## Table of surface energy, band gap, ionisation energy and mean nearest-neighbour distance for films that contain magnesium

Listed below are 9 films that contain magnesium. For each, the surface energy, band gap, ionisation energy and mean nearest-neighbour distance were obtained by calculation with r2SCAN in GPAW 26.7.0.

```
crystal,crystal structure,film,surface energy (J/m²),band gap (eV),ionisation energy (eV),mean nearest-neighbour distance (Å)
Mg2Ge(111),antifluorite,11.0 Å,0.65,0.8,3.3,2.7241
MgPbTeSe(11-20),R3m,6.4 Å,0.50,1.0,4.8,2.7342
SrMgSe2(110),P4/mmm,8.9 Å,0.27,1.6,4.7,2.8116
MgCdHgTe3(010),Imm2,4.6 Å,0.23,2.0,5.6,2.7499
MgC2(001),I4/mmm,14.1 Å,1.07,2.5,7.0,1.5670
MgS(001),rock salt,7.8 Å,0.51,3.5,5.8,2.5540
MgTe(10-10),wurtzite,4.0 Å,0.30,3.5,6.1,2.7177
MgSe(11-20),wurtzite,8.4 Å,0.50,3.5,6.6,2.5153
MgO(001),rock salt,4.2 Å,1.09,4.0,5.5,2.1036
```

The largest mean nearest-neighbour distance in the table belongs to SrMgSe2(110), with 2.8116 Å, and the smallest to MgC2(001), with 1.5670 Å. A higher surface energy goes, as a rule, with a smaller mean nearest-neighbour distance. The tendency does not hold for Mg2Ge(111) and MgSe(11-20). With a surface energy of 0.65 J/m², Mg2Ge(111) exceeds MgSe(11-20) (0.50 J/m²), but the mean nearest-neighbour distance of Mg2Ge(111), 2.7241 Å, is larger than that of MgSe(11-20), 2.5153 Å. For MgC2(001) and MgO(001), nearly equal values of surface energy (1.07 J/m², 1.09 J/m²) are accompanied by clearly different values of mean nearest-neighbour distance (1.5670 Å, 2.1036 Å).